Below are 7 crystals that contain titanium. Their product of resistivity and mean free path, Drude plasma energy and density of states near the Fermi level were calculated with r2SCAN+SOC. The program was the unnamed code. The atomic positions and cells had already been relaxed with PBEsol.

| crystal | structure | resistivity × mean free path (×10⁻¹⁶ Ω m²) | Drude plasma energy (eV) | DOS within 0.2 eV of the Fermi level (states/eV per atom) |
|---|---|---|---|---|
| HfTiC | Cmmm | 13.31 | 3.87 | 0.53 |
| TiWC | Cmmm | 12.46 | 4.27 | 0.46 |
| TiPt | Pmma | 9.63 | 4.68 | 0.82 |
| HfTi2CN2 | I4mm | 9.82 | 5.85 | 0.30 |
| TiTaWC3 | I4mm | 9.42 | 6.20 | 0.29 |
| TiTaNbC3 | I4mm | 8.64 | 6.69 | 0.31 |
| Ti2NbCN2 | I4mm | 7.78 | 7.03 | 0.30 |

Crystals with a higher density of states near the Fermi level mostly have a lower Drude plasma energy. Not every pair follows the trend. For TiTaNbC3, the density of states near the Fermi level is 0.31 states/eV per atom and the Drude plasma energy is 6.69 eV. For HfTi2CN2, they are 0.30 states/eV per atom and 5.85 eV. So TiTaNbC3 has the higher density of states near the Fermi level but the higher Drude plasma energy.